Calculated bulk modulus, minimum optical phonon frequency, maximum zone-centre phonon frequency without LO shift and mean nearest-neighbour distance for crystals of space group Pm-3m

None of the values in this table are measured. The bulk modulus, minimum optical phonon frequency, maximum zone-centre phonon frequency without LO shift and mean nearest-neighbour distance of these 20 crystals of space group Pm-3m come from PBEsol calculations carried out in the unnamed plane-wave code.

<table>
<tr><th>crystal</th><th>bulk modulus (GPa)</th><th>min. optical phonon at Γ (cm⁻¹)</th><th>max. phonon at Γ, no LO shift (cm⁻¹)</th><th>mean nearest-neighbour distance (Å)</th></tr>
<tr><td>Ti3TaC4</td><td>290</td><td>216.38</td><td>657</td><td>2.168</td></tr>
<tr><td>NbV3C4</td><td>320</td><td>214.51</td><td>736</td><td>2.111</td></tr>
<tr><td>HfTi3CN3</td><td>286</td><td>202.21</td><td>619</td><td>2.157</td></tr>
<tr><td>LaB6</td><td>181</td><td>186.24</td><td>1286</td><td>1.847</td></tr>
<tr><td>Mg3ZnO4</td><td>165</td><td>180.89</td><td>512</td><td>2.114</td></tr>
<tr><td>Ca3MgO</td><td>44</td><td>154.68</td><td>254</td><td>2.662</td></tr>
<tr><td>Ta3WC4</td><td>356</td><td>122.67</td><td>638</td><td>2.208</td></tr>
<tr><td>Lu4O</td><td>74</td><td>110.45</td><td>294</td><td>2.556</td></tr>
<tr><td>Co4N</td><td>254</td><td>107.23</td><td>648</td><td>1.987</td></tr>
<tr><td>Ca3GaO</td><td>55</td><td>105.80</td><td>297</td><td>2.565</td></tr>
<tr><td>CoPd3Si8</td><td>153</td><td>103.05</td><td>396</td><td>2.366</td></tr>
<tr><td>Sr3GaO</td><td>42</td><td>72.73</td><td>241</td><td>2.745</td></tr>
<tr><td>Sr3ZnO</td><td>38</td><td>70.51</td><td>225</td><td>2.761</td></tr>
<tr><td>Al3InSe4</td><td>68</td><td>57.16</td><td>185</td><td>2.762</td></tr>
<tr><td>SnPb3O</td><td>61</td><td>32.10</td><td>93</td><td>2.707</td></tr>
<tr><td>Ba3ZnO</td><td>33</td><td>17.74</td><td>153</td><td>2.907</td></tr>
<tr><td>Ca3GeAs</td><td>35</td><td>−29.46</td><td>316</td><td>2.937</td></tr>
<tr><td>GaCd3N</td><td>74</td><td>−35.38</td><td>370</td><td>2.461</td></tr>
<tr><td>TaMo3C4</td><td>355</td><td>−67.17</td><td>628</td><td>2.180</td></tr>
<tr><td>Ti3AlGe</td><td>97</td><td>−121.90</td><td>495</td><td>2.504</td></tr>
</table>

If we sort the table by mean nearest-neighbour distance, Ca3GeAs comes out on top with 2.937 Å and LaB6 at the bottom with 1.847 Å. As a rule, the crystals with a higher maximum zone-centre phonon frequency without LO shift have a smaller mean nearest-neighbour distance, though the rule is not strict. The tendency does not hold everywhere. Take Ca3GeAs and SnPb3O: Ca3GeAs has the higher maximum zone-centre phonon frequency without LO shift, 316 cm⁻¹ against 93 cm⁻¹, but its mean nearest-neighbour distance of 2.937 Å is larger than the 2.707 Å of SnPb3O.

The frequencies in the phonon table are real except for the negative ones, which mark imaginary frequencies. A single imaginary frequency is enough to show that the structure is not stable in this form.